Data set: longitudinal speed of sound and mean nearest-neighbour distance of crystals of space group P2/m

For 13 crystals of space group P2/m, we report the longitudinal speed of sound and mean nearest-neighbour distance as obtained from calculations with MACE-MPA-0, run in MACE 0.3.16. The mean atomic mass listed here follows from the formula and is therefore independent of the calculations.

| crystal | mean atomic mass (u) | longitudinal speed of sound (km/s) | mean nearest-neighbour distance (Å) |
|---|---|---|---|
| NaLiNi2O4 | 26.4 | 6.436 | 1.99 |
| YSc4GaN6 | 35.2 | 8.097 | 2.24 |
| TiAl8CoNi4 | 39.8 | 7.008 | 2.45 |
| Y6ScAlN8 | 44.8 | 7.428 | 2.36 |
| TaSbO5 | 54.7 | 6.534 | 1.95 |
| Fe3Co2Ni | 57.3 | 6.028 | 2.47 |
| GaInAg2O4 | 58.0 | 4.920 | 2.08 |
| Ti2FeMo | 61.9 | 6.212 | 2.58 |
| Hf3NbO8 | 63.0 | 6.293 | 2.09 |
| Hf2VN3 | 75.0 | 5.874 | 2.19 |
| NbMoAs4 | 81.4 | 5.867 | 2.59 |
| TiTaNb2Re4 | 144.9 | 5.481 | 2.70 |
| LiAu2Pt | 149.0 | 3.256 | 2.78 |

Looking at the longitudinal speed of sound and the mean atomic mass side by side, one tends to fall as the other rises: a higher longitudinal speed of sound mostly comes with a lower mean atomic mass. One departure from this trend is Y6ScAlN8: its longitudinal speed of sound of 7.428 km/s is higher than that of NaLiNi2O4 (6.436 km/s), yet its mean atomic mass, 44.8 u, is higher than the 26.4 u of NaLiNi2O4. Among the crystals listed, the highest longitudinal speed of sound belongs to YSc4GaN6 (8.097 km/s) and the lowest longitudinal speed of sound to LiAu2Pt (3.256 km/s).